I calculated the elastic constant C12, elastic constant C44 and density of 8 crystals of space group I-4m2 with SevenNet-l3i5. The program used was SevenNet 0.13.0. The results are collected in the table.

\begin{tabular}{lrrr}
\hline
crystal & C12 (GPa) & C44 (GPa) & density (g/cm³) \\
\hline
Hf2SiSnO8 & 89 & 47 & 7.2 \\
LaTaSi2O8 & 50 & 50 & 5.8 \\
BeHg2Te2Se & 26 & 20 & 7.0 \\
Al5In2P7 & 27 & 49 & 3.1 \\
Al3Ga2In2P7 & 28 & 48 & 3.5 \\
Hg5Te4Se & 19 & 18 & 7.4 \\
TaVO4 & 148 & 35 & 6.4 \\
ZrNbSi2O8 & 85 & 89 & 4.6 \\
\hline
\end{tabular}

Hg5Te4Se has a density of 7.4 g/cm³. This is the highest density in the table. Al5In2P7 has the lowest density, at 3.1 g/cm³. Most crystals with a higher density show a lower elastic constant C44. This does not have to hold for every pair. One exception can be seen when LaTaSi2O8 is compared with Al3Ga2In2P7. LaTaSi2O8 has the higher density, 5.8 g/cm³ against 3.5 g/cm³. But its elastic constant C44 is higher, 50 GPa against 48 GPa. ZrNbSi2O8 and Al5In2P7 are another exception. ZrNbSi2O8 has the higher density, with 4.6 g/cm³ against 3.1 g/cm³. Still, its elastic constant C44 of 89 GPa is higher than the 49 GPa of Al5In2P7.